For 10 crystals that contain aluminium we computed the minimum direct gaps at the B3PW91 level in PySCF. The results are given in the following table. The geometries come from an earlier relaxation with r2SCAN. The mean atomic mass column is derived from the formula alone and is not part of the computed results.

| crystal | mean atomic mass (u) | minimum direct gap (eV) |
|---|---|---|
| Al4As3P (Amm2) | 45 | 2.685 |
| AlGaIn2P4 (P-4m2) | 56 | 2.440 |
| AlGaIn2N4 (P-4m2) | 48 | 2.095 |
| Al3SbAsP (P3m1) | 51 | 1.691 |
| Al4SbP3 (Amm2) | 40 | 1.609 |
| AlGaIn2As4 (P-4m2) | 78 | 1.366 |
| AlInSbP (Pmm2) | 74 | 1.245 |
| AlGaIn2Sb4 (P-4m2) | 102 | 1.062 |
| AlB3Sb4 (P-43m) | 68 | 1.009 |
| Al3BiSbAs (P3m1) | 81 | 0.882 |

The minimum direct gap is largest for Al4As3P (2.685 eV) and smallest for Al3BiSbAs (0.882 eV). There is a tendency for a higher mean atomic mass to come with a smaller minimum direct gap, with some exceptions. One exception is AlGaIn2P4 compared with Al4SbP3: AlGaIn2P4 has the higher mean atomic mass of the two (56 u against 40 u), yet its minimum direct gap is larger (2.440 eV against 1.609 eV). Among the 6 crystals that contain antimony, the mean minimum direct gap comes to 1.250 eV. The other crystals reach a mean of 2.147 eV.